Results for iridium-doped crystals: distance to the site's neighbours, density of states near the Fermi level and substitution energy

Every value in the table below is a calculated one: VASP 6.6.1 was used with PBEsol to obtain the distance to the site's neighbours, density of states near the Fermi level and substitution energy of 20 iridium-doped crystals.

```
crystal   crystal structure                                                               defect  mean distance to neighbours (Å)  DOS within 0.4 eV of the Fermi level (states/eV per atom)  substitution energy (eV)
LaRu4P12               Im-3                                           Ir-doped, cell of 34 atoms                             2.37                                                      0.181                      -0.9
AlRu              CsCl type                                           Ir-doped, cell of 32 atoms                             2.59                                                      0.696                      -0.9
TaNbRu6              P4/mmm                                           Ir-doped, cell of 32 atoms                             2.73                                                      1.084                      -0.8
Ru                      fcc                                           Ir-doped, cell of 27 atoms                             2.67                                                      0.994                      -0.3
Co3Ru              P6_3/mmc                                           Ir-doped, cell of 24 atoms                             2.51                                                      1.421                      -0.3
Rh                      fcc                                           Ir-doped, cell of 27 atoms                             2.67                                                      1.345                      -0.1
CoNiSi4                R-3m                                           Ir-doped, cell of 24 atoms                             2.42                                                      0.228                       0.0
PtRu                 P4/mmm  Ir-doped, −1.6% biaxial strain in the (001) plane, cell of 32 atoms                             2.71                                                      1.292                       0.1
Li4RhH4                I4/m                                           Ir-doped, cell of 36 atoms                             1.70                                                      0.137                       0.1
FeRh              CsCl type                                           Ir-doped, cell of 32 atoms                             2.57                                                      1.106                       0.2
Al4Ni3Pt               Cmmm                                           Ir-doped, cell of 32 atoms                             2.71                                                      0.403                       0.2
CoNi                WC type                                           Ir-doped, cell of 36 atoms                             2.50                                                      1.153                       0.2
Co                      fcc                                           Ir-doped, cell of 27 atoms                             2.50                                                      1.193                       0.3
NiRuSi2              P4/mmm                                           Ir-doped, cell of 32 atoms                             2.68                                                      0.375                       0.4
Al3NiPt                P3m1                                           Ir-doped, cell of 30 atoms                             2.61                                                      0.251                       0.4
PtSb2                  Pa-3                                           Ir-doped, cell of 24 atoms                             2.64                                                      0.218                       0.5
CoNiSi2                Pmmm  Ir-doped, −3.6% biaxial strain in the (100) plane, cell of 32 atoms                             2.60                                                      0.506                       0.5
CuAg                   R-3m                                           Ir-doped, cell of 32 atoms                             2.72                                                      0.307                       0.6
RuO2               P4_2/mnm                                           Ir-doped, cell of 24 atoms                             1.98                                                      0.597                       0.7
In2Pt          antifluorite                                           Ir-doped, cell of 24 atoms                             2.73                                                      0.423                       1.0
```

At one end of the range is Ir-doped Co3Ru, whose density of states near the Fermi level is highest in the table at 1.421 states/eV per atom, and at the other end is Ir-doped Li4RhH4, whose density of states near the Fermi level is lowest, at 0.137 states/eV per atom. We looked for a connection between substitution energy and density of states near the Fermi level in these data but found none that is clear.